Crystals of four elements, volume per atom and density

This entry collects volume per atom and density of 15 crystals of four elements. We calculated everything with PBE+D3(BJ), using VASP 6.6.1. Mean atomic mass is worked out from the formula, not computed in the runs.

```
crystal             volume per atom (Å³)  density (g/cm³)  mean atomic mass (u)
TiVMo2S8 (P-6m2)                    17.3            4.373                  45.6
CuSbCl2F2 (Pmn2_1)                  18.3            4.454                  49.0
ZnSiPbS4 (R3m)                      22.2            4.583                  61.3
Ga2In6Se5S3 (Pm)                    27.1            5.056                  82.5
ZnCdH2F2 (Cmmm)                     11.9            5.071                  36.3
InCuP2Se6 (P-31c)                   22.7            5.216                  71.4
VSn2Se4S2 (Cm)                      22.5            5.490                  74.3
TiSn3Se6S2 (P-3m1)                  23.7            5.500                  78.5
SnSb2P2I2 (R3m)                     26.9            5.987                  96.9
Sc2Sb2Te5Se (Pm)                    29.1            6.004                 105.0
TiTaTeS3 (P3m1)                     20.1            6.219                  75.4
ReMo3Se3S5 (Cm)                     18.0            6.695                  72.6
ZrHf3Se7S (Cm)                      24.0            6.997                 101.0
TiWSe3S (P3m1)                      19.7            7.024                  83.4
ReWSe2S2 (P3m1)                     18.3            8.959                  98.7
```

Volume per atom and mean atomic mass tend to go up together here: where the volume per atom is larger, the mean atomic mass is mostly higher as well. Compare InCuP2Se6 with ReWSe2S2: volume per atom is 22.7 Å³ and 18.3 Å³, mean atomic mass is 71.4 u and 98.7 u. So InCuP2Se6 has the larger volume per atom but the lower mean atomic mass. Among the crystals, 3 contain antimony. Their mean volume per atom is 24.8 Å³, against 20.6 Å³ for the remaining ones.

Keep in mind that these calculations say nothing about whether every crystal here can actually be made. Some exist only on paper.